This entry collects band gaps of 10 crystals of space group R3m. We calculated everything with HSE06, using VASP. The crystal structures were relaxed beforehand with PBEsol. The mean atomic mass doesn't depend on the calculations at all. It follows from the formula.

```
crystal,mean atomic mass (u),band gap (eV)
Hg4Te3Se,158.02,0.000
Si3Sn,50.74,0.660
Al3GaSb4,79.71,1.346
ZnCdSe2,83.93,1.776
Mg4HgSe2S3,55.19,1.807
Al5As4P,46.56,2.074
AlGa3P4,45.01,2.258
ScAl2GaN4,28.08,2.553
ZnS,48.72,3.511
Si3SnO8,27.58,5.028
```

Band gap and mean atomic mass tend to move in opposite directions here: where the band gap is larger, the mean atomic mass is mostly lower. ZnCdSe2 and Si3Sn don't fit this. The band gap of ZnCdSe2 is larger (1.776 eV vs. 0.660 eV), but its mean atomic mass of 83.93 u is higher than the 50.74 u of Si3Sn. Likewise for ZnS and AlGa3P4: with 3.511 eV against 2.258 eV, ZnS has the larger band gap, yet ZnS is the one whose mean atomic mass is higher (48.72 u vs. 45.01 u).